Net spin moments per atom for crystals of space group R-3m that contain oxygen

The table below lists the net spin moments per atom of 12 crystals of space group R-3m that contain oxygen, calculated with PBEsol in FLEUR. The mean atomic mass requires no calculation beyond the formula itself.

| crystal | net moment per atom (μB) | mean atomic mass (u) |
|---|---|---|
| Li2VMn3O8 | 0.6 | 26 |
| NaTiO2 | 0.1 | 26 |
| MgCrO2 | 0.5 | 27 |
| TiOF | 0.3 | 28 |
| MgFeO2 | 1.0 | 28 |
| FeO | 0.0 | 36 |
| NiO | 0.0 | 37 |
| CoO | 0.0 | 37 |
| HfVO4 | 0.2 | 49 |
| Fe2SeO | 1.6 | 52 |
| KGdO2 | 1.8 | 57 |
| VPbO2 | 0.4 | 73 |

The mean atomic mass does not follow the net spin moment per atom in any recognisable pattern here.